Here we look at 15 crystals that contain gallium. For each one, the Young's modulus, bulk modulus and formation energy were computed with MACE-MPA-0, using MACE, and the results are collected in the table. It is worth remembering that not all of these crystals may be possible to make. Calculations like these cannot tell us that, and some exist only on paper.

```
crystal,structure,Young's modulus (GPa),bulk modulus (GPa),formation energy (eV/atom)
GaIn5AsN5,Cm,104.34,100.70,0.03
AlGaB2As4,P-42m,101.36,79.21,-0.01
GaIn5Sb2As4,Pm,51.50,46.86,-0.20
Ga2In6SbAsP6,Cm,71.84,62.68,-0.24
AlGaAg2Te4,I-4,38.93,38.26,-0.36
GaInTeSe,C2,22.88,12.86,-0.37
AlGaInP3,Pc,99.72,81.49,-0.41
AlGaIn2N4,P-42m,163.51,131.72,-0.43
Al2Ga4AsP5,P1,107.96,84.50,-0.48
Ca6GaN5,P6_3/mcm,77.66,75.52,-0.85
Sc2GaInN4,I4/mmm,279.39,184.30,-0.86
Ga4CO4,Cmc2_1,103.04,77.01,-1.40
AlGaCu2O4,P312,165.09,148.54,-1.83
ScGaCu2O4,P-6m2,122.65,131.08,-1.97
Mg2Sc2AlGaO8,Pm,182.79,160.26,-3.04
```

A crystal with a higher Young's modulus will, more often than not, also have a higher bulk modulus. Not every pair follows this rule. Ga4CO4 has a higher Young's modulus than AlGaInP3 (103.04 GPa against 99.72 GPa), yet its bulk modulus is lower: 77.01 GPa against 81.49 GPa.